Maximum zone-centre phonon frequency without LO shift, lattice parameter b and shear modulus for crystals of space group Amm2 that contain lead

Here we look at 8 crystals of space group Amm2 that contain lead. Their maximum zone-centre phonon frequency without LO shift, lattice parameter b and shear modulus were calculated with SevenNet-0, using SevenNet 0.13.0, and are collected in the table.

```
crystal    max. phonon at Γ, no LO shift (cm⁻¹)   b (Å)  shear modulus (GPa)
Ge4Sn3Pb                                 187.64  8.9093                   10
Si3Ge4Pb                                 340.39  8.3142                    9
Ba2TiPbO6                                643.82  6.0709                   56
Li8GePbO8                                660.12  8.1590                   35
ScTaPb2O6                                721.79  5.8551                   42
CaZr2PbO6                                742.00  8.1963                   45
CaHf2PbO6                                758.17  8.1356                   63
SrHf2PbO6                                763.39  8.2490                   75
```

On the whole, a higher shear modulus goes with a higher maximum zone-centre phonon frequency without LO shift in this table. A case that runs against it is Ba2TiPbO6, whose shear modulus of 56 GPa exceeds the 42 GPa of ScTaPb2O6, while its maximum zone-centre phonon frequency without LO shift of 643.82 cm⁻¹ is lower than the value for ScTaPb2O6, 721.79 cm⁻¹. The shear modulus ranges from 9 GPa for Si3Ge4Pb up to 75 GPa for SrHf2PbO6.